The maximum shift of a host atom and density of states near the Fermi level of 7 platinum vacancies in crystals that contain platinum have been calculated with LDA, using VASP. The results are collected in the following table.

| crystal | crystal structure | defect | max. shift of a host atom (Å) | DOS within 0.4 eV of the Fermi level (states/eV per atom) |
|---|---|---|---|---|
| Pt | R-3m | Pt vacancy, +2.4% biaxial strain in the (111) plane, cell of 26 atoms | 0.07 | 1.43 |
| PtIr | R-3m | Pt vacancy, cell of 31 atoms | 0.10 | 1.24 |
| SrPt2 | cubic Laves | Pt vacancy, cell of 23 atoms | 0.07 | 0.54 |
| ZrPtSi2 | Pmma | Pt vacancy, cell of 31 atoms | 0.28 | 0.51 |
| YCu4Pt | F-43m | Pt vacancy, cell of 23 atoms | 0.03 | 0.47 |
| PtBi | NiAs type | Pt vacancy, cell of 31 atoms | 0.06 | 0.46 |
| VPt2Si3 | Pmc2_1 | Pt vacancy (next to 2 Pt, 5 Si and 3 V), cell of 23 atoms | 0.18 | 0.38 |

The largest maximum shift of a host atom in the table is found for the Pt vacancy in ZrPtSi2 (0.28 Å), the smallest for the Pt vacancy in YCu4Pt (0.03 Å). No consistent trend of the density of states near the Fermi level with the maximum shift of a host atom could be identified in the table.